The surface energy, work function and density of states near the Fermi level of films with (0001) faces

Here we report calculated surface energy, work function and density of states near the Fermi level for 6 films with (0001) faces. All values come from WC calculations run in SIESTA.

| crystal | crystal structure | film | surface energy (J/m²) | work function (eV) | DOS within 0.2 eV of the Fermi level (states/eV per atom) |
|---|---|---|---|---|---|
| CoNi2(0001) | P-3m1 | 18.0 Å | 2.454 | 4.88 | 1.223 |
| Li3Ag(0001) | P6_3/mmc | 7.0 Å | 0.797 | 3.09 | 0.509 |
| Pb(0001) | hcp | 14.6 Å | 0.456 | 3.62 | 0.628 |
| Ti2O3(0001) | R-3c | 6.9 Å | 1.953 | 2.64 | 1.191 |
| Ag3Sn(0001) | P6_3/mmc | 9.5 Å | 0.850 | 4.38 | 0.290 |
| Fe3Ni2(0001) | R-3m | 8.1 Å | 2.898 | 3.41 | 1.269 |

Of all the entries, Fe3Ni2(0001) reaches the highest surface energy (2.898 J/m²), while Pb(0001) has the lowest surface energy (0.456 J/m²). Crystals with a higher surface energy tend to have a higher density of states near the Fermi level as well, though not necessarily without exceptions. One exception is given by Ag3Sn(0001) and Pb(0001): the surface energy is higher for Ag3Sn(0001) (0.850 J/m²) than for Pb(0001) (0.456 J/m²), while the density of states near the Fermi level is lower for Ag3Sn(0001) (0.290 states/eV per atom) than for Pb(0001) (0.628 states/eV per atom).